## Calculated formation energy, density and volume per atom of crystals of space group Pm

For each of 11 crystals of space group Pm, the table gives formation energy, density and volume per atom. The values come from calculations with r2SCAN, carried out in the unnamed code.

| crystal | formation energy (eV/atom) | density (g/cm³) | volume per atom (Å³) |
|---|---|---|---|
| Cs4Sn4Br5Cl7 | −1.568 | 3.95 | 34.73 |
| Hf5WMo2N8 | −1.252 | 12.85 | 11.15 |
| Hf3W3Mo2N8 | −0.931 | 13.50 | 10.69 |
| Zr2TiNiSi4 | −0.626 | 5.39 | 15.44 |
| SnPb3Te2Se2 | −0.508 | 7.35 | 32.56 |
| Ni3PdSi4 | −0.463 | 6.48 | 12.65 |
| TiTaSi2 | −0.382 | 7.83 | 15.10 |
| Cu4BiSb3S8 | −0.346 | 5.31 | 21.20 |
| Nb3Co3Si2GeSn | −0.225 | 7.55 | 15.47 |
| Co3Mo3Si2Ge2 | −0.092 | 7.95 | 13.91 |
| GaB3Sb2AsP | 0.172 | 5.39 | 17.39 |

Crystals with a larger volume per atom tend to have a lower density. An exception is SnPb3Te2Se2: its volume per atom is larger than that of Zr2TiNiSi4 (32.56 Å³ against 15.44 Å³), but its density is higher (7.35 g/cm³ against 5.39 g/cm³).

That SnPb3Te2Se2 is denser than Zr2TiNiSi4 despite a larger volume per atom is due to the mean atomic mass, which is 144 u in SnPb3Te2Se2 and 50 u in Zr2TiNiSi4. Across the table, the volume per atom ranges from 10.69 Å³ for Hf3W3Mo2N8 to 34.73 Å³ for Cs4Sn4Br5Cl7. Splitting the table into the 3 crystals that contain tin and the rest gives a mean volume per atom of 27.59 Å³ for the first group and 14.69 Å³ for the second.